### Crystals that contain aluminium: minimum direct gap and volume per atom

Below are SOGGA11 results for 8 crystals that contain aluminium. The calculations were run in VASP and give the minimum direct gap and volume per atom of each crystal.

| crystal | structure | minimum direct gap (eV) | volume per atom (Å³) |
|---|---|---|---|
| InAlN2 | P-4m2 | 1.294 | 12.80 |
| CaAlPO | P6_3mc | 2.965 | 18.20 |
| CaAlAsO | P6_3mc | 2.631 | 19.35 |
| AlGa3P4 | Amm2 | 1.036 | 20.37 |
| CaAlSbO | P6_3mc | 1.612 | 22.74 |
| Ga3AlAs4 | Amm2 | 0.931 | 22.81 |
| CaAlBiO | P6_3mc | 1.001 | 23.65 |
| AlGa3Sb4 | Amm2 | 0.415 | 29.06 |

Minimum direct gap and volume per atom tend to move in opposite directions. Where the minimum direct gap is larger, the volume per atom is usually smaller. CaAlAsO and InAlN2 run against this trend. CaAlAsO has the larger minimum direct gap (2.631 eV against 1.294 eV). Yet its volume per atom is larger, at 19.35 Å³ against 12.80 Å³.